**Calculated Young's modulus and elastic constant C12 of crystals of space group P4/nmm**

The table below lists the Young's modulus and elastic constant C12 of 9 crystals of space group P4/nmm, as calculated with MACE-MPA-0+D3(BJ) in MACE.

```
crystal      Young's modulus (GPa)  C12 (GPa)
LaIO                         66.54      31.28
ZrSiSe                      238.02      94.68
NaLiTe                       37.68       5.16
ZrSiS                       274.27     124.37
Na2GaH4ClO4                  34.97      20.11
Na2InH4ClO4                  28.63      23.36
ZnSe                         39.07      15.80
ZrSiTe                      184.49      77.75
Na2ScH4ClO4                  22.51      26.93
```

A tendency is apparent: where the elastic constant C12 is higher, the Young's modulus is usually higher as well. The tendency is not followed by Na2ScH4ClO4 and NaLiTe. Here Na2ScH4ClO4 has the higher elastic constant C12, 26.93 GPa compared with 5.16 GPa, while its Young's modulus of 22.51 GPa is lower than the value of 37.68 GPa for NaLiTe. A second exception is given by Na2InH4ClO4 and ZnSe. Of the two, the higher elastic constant C12 belongs to Na2InH4ClO4 (23.36 GPa, against 15.80 GPa for ZnSe), while its Young's modulus of 28.63 GPa is nonetheless lower than the 39.07 GPa of ZnSe. The highest Young's modulus in the table belongs to ZrSiS (274.27 GPa). The lowest belongs to Na2ScH4ClO4 (22.51 GPa). The 3 crystals that contain zirconium have a mean Young's modulus of 232.26 GPa, compared with 38.23 GPa for the remaining crystals. A monotonic decrease in Young's modulus is seen down the group in the series ZrSiS 274.27 GPa, ZrSiSe 238.02 GPa, ZrSiTe 184.49 GPa.